**Calculated band gaps of crystals that contain silicon**

For this report I calculated the band gaps of 6 crystals that contain silicon with RPBE+D3, using VASP 6.6.1, and the results are collected in the table. Before these calculations, I had relaxed the crystal structures with PBE+D3(BJ). The mean atomic mass in the table is not a result of my calculations. It follows directly from the formula of each crystal.

```
crystal,structure,band gap (eV),mean atomic mass (u)
SiS2,Ibam,2.70,31
Si2SeS3,Cm,2.36,39
SiGe2P3,Cm,0.33,44
SiSeS,Ima2,2.08,46
Si2Se3S,Cm,1.80,54
SiSe2,Ibam,1.55,62
```

There is a rough trend in the table. The crystals with a larger band gap usually have a lower mean atomic mass. An example that breaks the pattern is Si2Se3S compared with SiGe2P3. Its band gap (1.80 eV) is larger than that of SiGe2P3 (0.33 eV), and still its mean atomic mass (54 u) is higher than the 44 u of SiGe2P3. At the top of the range for band gap is SiS2 with 2.70 eV, and at the bottom is SiGe2P3 with 0.33 eV.